Below are the calculated longitudinal speed of sound and Debye temperature of 7 crystals of space group Pmn2_1 that contain phosphorus. The calculations used PBEsol as implemented in the unnamed plane-wave code.

| crystal | longitudinal speed of sound (km/s) | elastic Debye temperature (K) |
|---|---|---|
| Al2PN | 8.2 | 581.9 |
| AgBiPCl | 3.1 | 191.6 |
| B2PN | 12.4 | 1271.3 |
| Al2AsP | 6.7 | 443.0 |
| Ga2AsP | 5.4 | 374.6 |
| In2AsP | 4.3 | 258.3 |
| IrGeP | 5.8 | 447.2 |

Of all the entries, B2PN reaches the highest Debye temperature and AgBiPCl the lowest, with 1271.3 K and 191.6 K respectively. There is a general tendency for a higher Debye temperature to go with a higher longitudinal speed of sound. The comparison of IrGeP with Al2AsP runs against the tendency: the Debye temperature of IrGeP is higher (447.2 K against 443.0 K), whereas its longitudinal speed of sound is lower (5.8 km/s against 6.7 km/s). A steady decrease in Debye temperature appears in the series Al2AsP 443.0 K, Ga2AsP 374.6 K, In2AsP 258.3 K, in which only one element changes, each time to the next member of its group.